**Table of minimum direct gap, density and lattice thermal conductivity at 300 K for crystals that contain hafnium**

For 8 crystals that contain hafnium the calculated minimum direct gap, density and lattice thermal conductivity at 300 K are given below. The calculations used r2SCAN and were run in the unnamed code.

```
crystal  structure  minimum direct gap (eV)  density (g/cm³)  lattice thermal conductivity at 300 K (W/(m K))
HfTiO4      Pmc2_1                    3.518              4.4                                             3.08
ZrHf3S8       P2/m                    0.851              5.5                                             3.67
HfSiO4    I4_1/amd                    6.369              6.9                                            20.16
MgHfO3         R3c                    5.927              7.3                                            12.20
HfGe5N8       R-3m                    1.386              7.3                                            11.26
HfSn3O8       Cmmm                    2.656              7.5                                            29.12
Hf2N2O      I4/mmm                    2.672              7.7                                            28.14
Hf3N2O3       Cmcm                    3.878              9.1                                            16.10
```

In most pairs of crystals, the one with the higher density also has the higher lattice thermal conductivity at 300 K. Compare Hf3N2O3 and HfSn3O8: density 9.1 g/cm³ and 7.5 g/cm³, lattice thermal conductivity at 300 K 16.10 W/(m K) and 29.12 W/(m K). Here the crystal with the higher density has the lower lattice thermal conductivity at 300 K, against the trend. The lattice thermal conductivity at 300 K is highest for HfSn3O8, with 29.12 W/(m K), and lowest for HfTiO4, with 3.08 W/(m K).